What the table holds is the work function and maximum atomic spin moment of 10 films with (110) faces, and every value comes from an r2SCAN+rVV10 calculation run in VASP. Before any of these calculations, the crystal structures had been relaxed with PBEsol, which is another method.

```json
[
  {"crystal": "VNi2RuSi4(110)", "crystal structure": "–", "film": "8 Å, V at the surface", "work function (eV)": 4.5, "max. spin moment of an atom (μB)": 1.7},
  {"crystal": "MnNi2Sb(110)", "crystal structure": "Heusler", "film": "6.3 Å", "work function (eV)": 4.6, "max. spin moment of an atom (μB)": 4.1},
  {"crystal": "GdC2(110)", "crystal structure": "I4/mmm", "film": "7.8 Å", "work function (eV)": 2.6, "max. spin moment of an atom (μB)": 6.8},
  {"crystal": "MnRh(110)", "crystal structure": "CsCl type", "film": "12.7 Å", "work function (eV)": 4.5, "max. spin moment of an atom (μB)": 4.1},
  {"crystal": "AlCoCuW(110)", "crystal structure": "P4mm", "film": "3.9 Å", "work function (eV)": 4.5, "max. spin moment of an atom (μB)": 1.4},
  {"crystal": "MnCdCoSi(110)", "crystal structure": "P4mm", "film": "7.8 Å", "work function (eV)": 4.6, "max. spin moment of an atom (μB)": 3.6},
  {"crystal": "FeCoB(110)", "crystal structure": "Fmmm", "film": "7.1 Å", "work function (eV)": 4.3, "max. spin moment of an atom (μB)": 3.0},
  {"crystal": "MnFeNi(110)", "crystal structure": "I4mm", "film": "5.2 Å", "work function (eV)": 4.4, "max. spin moment of an atom (μB)": 4.0},
  {"crystal": "TiFeRu2(110)", "crystal structure": "–", "film": "9 Å, Fe at the surface", "work function (eV)": 4.6, "max. spin moment of an atom (μB)": 3.3},
  {"crystal": "MnNi2Sn(110)", "crystal structure": "Heusler", "film": "6.3 Å", "work function (eV)": 4.7, "max. spin moment of an atom (μB)": 4.0}
]
```

Of all the crystals here, GdC2(110) gives the largest maximum atomic spin moment, 6.8 μB, and AlCoCuW(110) the smallest maximum atomic spin moment, 1.4 μB. Sorting these crystals by maximum atomic spin moment tells us nothing clear about their work function.